## Computed band gap and effective hole mass for crystals that contain zirconium

This table gives calculated band gap and effective hole mass for 8 crystals that contain zirconium. The calculations used BLYP and were run in SIESTA 5.4.2. Before these calculations, all structures had been relaxed using PBEsol. Unlike the other columns, the mean atomic mass is derived from the formula rather than from the calculations.

\begin{tabular}{lrrrr}
\hline
crystal & structure & mean atomic mass (u) & band gap (eV) & hole mass (mₑ) \\
\hline
CaSc2ZrO6 & R32 & 31.72 & 3.2 & 0.82 \\
ZrSiC2 & P6\_3mc & 35.83 & 0.9 & 0.76 \\
BaZrAl2O6 & P4/mmm & 37.85 & 1.8 & 2.21 \\
KLaZr2O6 & Amm2 & 45.64 & 3.2 & 1.44 \\
ZrHfO4 & Pc & 55.62 & 4.0 & 1.88 \\
SrZr2PbO6 & Amm2 & 57.33 & 3.3 & 0.74 \\
BaZr2PbO6 & Amm2 & 62.30 & 3.4 & 0.86 \\
ZrHfW2N4O4 & Cm & 63.12 & 1.1 & 1.88 \\
\hline
\end{tabular}

Within this set, the mean atomic mass does not follow the effective hole mass in any recognizable way. Values of the effective hole mass extend from 2.21 mₑ in the case of BaZrAl2O6 to 0.74 mₑ in the case of SrZr2PbO6.